Each row below is one of 8 point defects in crystals that contain silicon, with its defect formation energy, density of states near the Fermi level and outward shift of the neighbours as calculated by VASP using PBEsol.

| crystal | crystal structure | defect | defect formation energy (eV) | DOS within 0.4 eV of the Fermi level (states/eV per atom) | mean outward shift of neighbours (Å) |
|---|---|---|---|---|---|
| CeCoSi | P4/nmm | Ce-on-Co antisite, cell of 24 atoms | 2.988 | 2.152 | 0.379 |
| NiSi | P2_13 | Ni-on-Si antisite, cell of 32 atoms | -2.320 | 0.338 | 0.141 |
| CoNiSi4 | R-3m | Si-on-Ni antisite, cell of 24 atoms | 3.131 | 0.261 | 0.095 |
| BeCo2Si | Heusler | Co-on-Be antisite, cell of 32 atoms | 1.913 | 0.602 | 0.045 |
| PdPt3Si3Ge | Pm | Si vacancy (next to 2 Pd, 4 Pt and 2 Si), cell of 31 atoms | 1.322 | 0.241 | 0.012 |
| PdPtSi | I-4m2 | Si vacancy, cell of 23 atoms | 2.317 | 0.276 | -0.035 |
| PdPtSi2 | P2_1/m | Pd vacancy, cell of 31 atoms | 1.846 | 0.254 | -0.094 |
| Si5Sn | P-3m1 | Si vacancy (site 5 of 5), cell of 35 atoms | 0.763 | 0.174 | -0.571 |

The density of states near the Fermi level spans from 0.174 states/eV per atom for the Si vacancy in Si5Sn up to 2.152 states/eV per atom for the Ce-on-Co antisite in CeCoSi. Looking at outward shift of the neighbours and density of states near the Fermi level side by side, most crystals with a larger outward shift of the neighbours also show a higher density of states near the Fermi level. The trend does not hold for the Ni-on-Si antisite in NiSi and the Co-on-Be antisite in BeCo2Si. The Ni-on-Si antisite in NiSi has a larger outward shift of the neighbours than the Co-on-Be antisite in BeCo2Si (0.141 Å and 0.045 Å). Its density of states near the Fermi level of 0.338 states/eV per atom is still lower than the 0.602 states/eV per atom of the Co-on-Be antisite in BeCo2Si. If you split the table, the 3 crystals that contain cobalt come to a mean density of states near the Fermi level of 1.005 states/eV per atom, compared with 0.257 states/eV per atom for the rest. All defects here carry no charge. Their energies refer to atoms exchanged with the pure elements.